Calculations with PET-OMat-S in UPET gave the lattice thermal conductivity at 300 K and minimum optical phonon frequency of the 9 crystals with the half-Heusler structure listed here. Unlike the other columns, the mean atomic mass was obtained from the formula alone.

| crystal | lattice thermal conductivity at 300 K (W/(m K)) | min. optical phonon at Γ (cm⁻¹) | mean atomic mass (u) |
|---|---|---|---|
| TiPdGe | 23 | 203 | 75.6 |
| TiPtGe | 21 | 190 | 105.2 |
| YPtSb | 4 | 122 | 135.2 |
| LuPdSb | 7 | 134 | 134.4 |
| ScPtSb | 11 | 146 | 120.6 |
| TiNiGe | 19 | 235 | 59.7 |
| ZrCoBi | 16 | 170 | 119.7 |
| ZrCoSb | 21 | 199 | 90.6 |
| ZrCoAs | 19 | 210 | 75.0 |

Of all entries, the lattice thermal conductivity at 300 K of TiPdGe was highest (23 W/(m K)), and that of YPtSb was lowest (4 W/(m K)). As a tendency, the lattice thermal conductivity at 300 K was lower for crystals with a higher mean atomic mass. TiPdGe and TiNiGe did not follow this tendency. TiPdGe had the higher mean atomic mass of the two (75.6 u against 59.7 u), but its lattice thermal conductivity at 300 K of 23 W/(m K) was higher than the 19 W/(m K) of TiNiGe. The 4 crystals that contain antimony had a mean lattice thermal conductivity at 300 K of 11 W/(m K), the others one of 20 W/(m K). For TiNiGe 19 W/(m K), TiPdGe 23 W/(m K), TiPtGe 21 W/(m K), in which one element moved down its group, the lattice thermal conductivity at 300 K did not follow a single direction.